### The effective electron mass, formation energy and effective hole mass of crystals that contain tin

The effective electron mass, formation energy and effective hole mass of 11 crystals that contain tin are given in the table below. None of these values is measured: each was calculated with PBEsol in VASP.

```
crystal              electron mass (mₑ)  formation energy (eV/atom)  hole mass (mₑ)
MgAg2SnS4 (I-4)                    0.14                       -0.55           0.360
MgZnSnSe4 (I-4)                    0.16                       -0.64           0.390
Si4Ge3SnC8 (R3m)                   0.33                        0.16           0.461
Zr2SnPbO6 (Pmm2)                   0.35                       -2.55           0.546
MgSnSe2 (Pm)                       0.39                       -0.71           0.550
SrSnO2 (P2_1/c)                    0.66                       -2.12           0.587
Cs2SnAs2 (Ibam)                    0.19                       -0.45           0.857
SiGe2SnO8 (Pm)                     0.26                       -1.97           1.339
Ba3HfSn2O9 (P4/mmm)                0.25                       -2.74           1.794
Ge3SnF8 (C2)                       0.86                       -2.13           1.918
Zr2SiSnO8 (Pmmm)                   0.50                       -2.72           2.194
```

Broadly speaking, the effective hole mass falls as the formation energy rises, though there are some exceptions. Cs2SnAs2 and Zr2SnPbO6 are a case where the tendency fails, since Cs2SnAs2 has the higher formation energy (-0.45 eV/atom compared with -2.55 eV/atom) but an effective hole mass that is larger (0.857 mₑ compared with 0.546 mₑ).

Looking at the effective hole mass, the two ends of the range are Zr2SiSnO8 at 2.194 mₑ and MgAg2SnS4 at 0.360 mₑ. The 3 crystals that contain magnesium have a mean effective hole mass of 0.433 mₑ, whereas the others have a mean of 1.212 mₑ. Although the formation energy of SrSnO2 (-2.12 eV/atom) is very close to that of Ge3SnF8 (-2.13 eV/atom), the effective hole mass is quite different: 0.587 mₑ against 1.918 mₑ.

The calculations say nothing about whether all these crystals can be made, and a number of them exist only on paper.